Calculated formation energy and mean nearest-neighbour distance for crystals that contain molybdenum

Let's look at 13 crystals that contain molybdenum. We use VASP 6.6.1 with LDA to calculate their formation energy and mean nearest-neighbour distance, and the table sums them up. We don't compute the mean atomic mass. It follows directly from the chemical formula.

| crystal | structure | formation energy (eV/atom) | mean nearest-neighbour distance (Å) | mean atomic mass (u) |
|---|---|---|---|---|
| La2ScMo | Pmm2 | 0.4725 | 2.927 | 104.68 |
| NbMo | P4/mmm | 0.2030 | 2.631 | 94.43 |
| NaMoN3 | cubic perovskite | 0.0112 | 2.122 | 32.19 |
| W3Mo | Cmmm | −0.0024 | 2.709 | 161.87 |
| W3Mo | Fm-3m | −0.0095 | 2.715 | 161.87 |
| AlOs2Mo | Heusler | −0.1371 | 2.632 | 125.85 |
| VMoC2 | P4/mmm | −0.2197 | 2.104 | 42.73 |
| Ti4TaAl9Mo2 | Pmmm | −0.3320 | 2.732 | 50.45 |
| Mo3Si | Pm-3n | −0.3724 | 2.492 | 78.98 |
| CrMo3N2 | C2/m | −0.5685 | 2.008 | 61.31 |
| NaMoS3 | cubic perovskite | −0.5903 | 2.523 | 43.02 |
| ZrCr2MoN4 | P3m1 | −0.9925 | 2.070 | 43.40 |
| Ti3MoN2 | Imm2 | −1.3791 | 1.998 | 44.59 |

Mean nearest-neighbour distance and formation energy tend to move together here: a larger mean nearest-neighbour distance usually comes with a higher formation energy. Compare Ti4TaAl9Mo2 with NaMoN3. With 2.732 Å against 2.122 Å, Ti4TaAl9Mo2 has the larger mean nearest-neighbour distance, yet its formation energy of −0.3320 eV/atom comes out lower than the 0.0112 eV/atom we find for NaMoN3. La2ScMo has the highest formation energy in the table, 0.4725 eV/atom, and Ti3MoN2 has the lowest, −1.3791 eV/atom.